**Crystals of space group P6/mmm: calculated minimum optical phonon frequency and mean nearest-neighbour distance**

This table summarises the minimum optical phonon frequency and mean nearest-neighbour distance of 10 crystals of space group P6/mmm. Each value comes from a rev-vdW-DF2 calculation run in CP2K.

```
crystal    min. optical phonon at Γ (cm⁻¹)  mean nearest-neighbour distance (Å)
TiB2                                517.06                               1.9552
LaYAl4Rh6                            18.64                               2.6108
Nb                                 -171.63                               2.6770
Ti                                  125.15                               2.6878
Ta                                 -111.92                               2.7166
LaGa2                               -54.85                               2.7758
BaGa2                                77.45                               2.9158
Zr                                   59.00                               2.9861
LaAg2                                76.34                               2.9877
BaSn5                                30.95                               3.2195
```

Sorting by mean nearest-neighbour distance does not bring the minimum optical phonon frequency into any recognisable order. A near-identical mean nearest-neighbour distance, 2.6770 Å for Nb and 2.6878 Å for Ti, does not bring a similar minimum optical phonon frequency. The values are -171.63 cm⁻¹ and 125.15 cm⁻¹. Phonon frequencies are tabulated with imaginary frequencies shown as negative values. A structure with at least one of these is not stable in this form.